## Calculated density of states near the Fermi level, work function and surface energy of films that contain cobalt

Listed here are the density of states near the Fermi level, work function and surface energy of 8 films that contain cobalt, as obtained from PBEsol calculations run in Quantum ESPRESSO.

```
crystal,crystal structure,film,DOS within 0.2 eV of the Fermi level (states/eV per atom),work function (eV),surface energy (J/m²)
CoTe2(010),Pnnm,15.5 Å,0.51,4.8,0.478
CoSn(10-10),P6/mmm,12.1 Å,0.75,4.3,1.430
CoNiSi2(001),P2_1,13.3 Å,0.48,4.8,1.514
TiAl2Co(11-20),R3m,4.3 Å,0.93,4.0,1.601
CoCuSi2(100),Pmn2_1,6.8 Å,0.46,4.8,1.999
Al5CoNi2Rh2(100),C2/m,17.6 Å,0.46,4.4,2.049
LaCo2B2(100),I4/mmm,5.3 Å,0.69,3.8,2.496
Nb4CoSi(101),P4/mcc,5.8 Å,1.12,4.1,2.721
```

Crystals with a larger work function mostly have a lower density of states near the Fermi level. Compare CoTe2(010) with Al5CoNi2Rh2(100). The work function of CoTe2(010) is larger (4.8 eV against 4.4 eV), while its density of states near the Fermi level is higher (0.51 states/eV per atom against 0.46 states/eV per atom), contrary to the tendency. Likewise, Nb4CoSi(101) does not follow the tendency when set beside LaCo2B2(100). Although Nb4CoSi(101) has a larger work function than LaCo2B2(100) (4.1 eV and 3.8 eV), its density of states near the Fermi level is higher, at 1.12 states/eV per atom against 0.69 states/eV per atom for LaCo2B2(100).